Below are 10 point defects in crystals that contain tin with their change in volume per atom, density of states near the Fermi level and distance to the site's neighbours. All values were calculated in VASP at the PBEsol level.

| crystal | crystal structure | defect | change in volume (%) | DOS within 0.4 eV of the Fermi level (states/eV per atom) | mean distance to neighbours (Å) |
|---|---|---|---|---|---|
| ReSnTe2S2 | Imm2 | 25% As | 0.79 | 0.38 | 2.5947 |
| MnCu2SnS4 | I-42m | 25% Pd | 0.47 | 0.33 | 2.3578 |
| Ag3Sn | Pmmn | 25% Sb | 0.60 | 0.25 | 2.9759 |
| GeSn | R-3m | 12.5% P | 0.12 | 0.17 | 2.5992 |
| AuSn | NiAs type | 6.25% Pd | −1.58 | 0.37 | 2.7852 |
| Zr10Sn7 | P-31m | As-doped, cell of 34 atoms | −1.24 | 0.61 | 2.6589 |
| Ge5Sn7 | Pmm2 | 20% As | 0.84 | 0.18 | 2.6007 |
| SiGeSn2 | R-3m | 12.5% Ga | −0.37 | 0.14 | 2.5727 |
| TiCo2Sn | Heusler | 6.25% Ni | −0.02 | 0.62 | 2.5955 |
| Cu3Sn | P6_3/mmc | Zn-doped, cell of 24 atoms | −2.30 | 0.29 | 2.6258 |

The highest density of states near the Fermi level in the table is that of TiCo2Sn with 6.25% Ni (0.62 states/eV per atom), the lowest that of SiGeSn2 with 12.5% Ga (0.14 states/eV per atom). The change in volume per atom does not follow the density of states near the Fermi level in any obvious way across these crystals. The 3 crystals that contain germanium have a mean density of states near the Fermi level of 0.16 states/eV per atom, the others one of 0.41 states/eV per atom.